The table below lists minimum direct gap and layer spacing for 13 sheets that contain sulfur, all calculated at the r2SCAN+rVV10 level with VASP.

```json
[
  {"crystal": "Sb4Te2Se3S", "form": "2 layers", "minimum direct gap (eV)": 0.5, "layer spacing (Å)": 9.8846},
  {"crystal": "GeSnS3", "form": "2 layers", "minimum direct gap (eV)": 1.9, "layer spacing (Å)": 7.1020},
  {"crystal": "Sn2SeS3", "form": "2 layers", "minimum direct gap (eV)": 1.4, "layer spacing (Å)": 6.0791},
  {"crystal": "SiSeS", "form": "2 layers", "minimum direct gap (eV)": 1.6, "layer spacing (Å)": 6.0590},
  {"crystal": "ZrS2", "form": "3 layers", "minimum direct gap (eV)": 2.0, "layer spacing (Å)": 5.8827},
  {"crystal": "HfSeS", "form": "2 layers", "minimum direct gap (eV)": 1.9, "layer spacing (Å)": 6.0712},
  {"crystal": "SnSeS", "form": "2 layers", "minimum direct gap (eV)": 1.5, "layer spacing (Å)": 6.1320},
  {"crystal": "CoPS3", "form": "2 layers", "minimum direct gap (eV)": 0.5, "layer spacing (Å)": 6.0371},
  {"crystal": "WS2", "form": "turned 180°, S over S", "minimum direct gap (eV)": 2.0, "layer spacing (Å)": 6.8238},
  {"crystal": "PtSeS", "form": "turned 180°, Se over Se", "minimum direct gap (eV)": 1.4, "layer spacing (Å)": 5.4589},
  {"crystal": "Ge2Sb2S5", "form": "turned 180°, S over S", "minimum direct gap (eV)": 0.7, "layer spacing (Å)": 16.3904},
  {"crystal": "ZrSeS", "form": "turned 180°, S over Zr", "minimum direct gap (eV)": 1.5, "layer spacing (Å)": 6.1317},
  {"crystal": "SnPS3", "form": "3 layers", "minimum direct gap (eV)": 2.0, "layer spacing (Å)": 6.4353}
]
```

No clear connection between minimum direct gap and layer spacing appears in these results. The largest layer spacing in the table belongs to Ge2Sb2S5, at 16.3904 Å, and the smallest to PtSeS, at 5.4589 Å.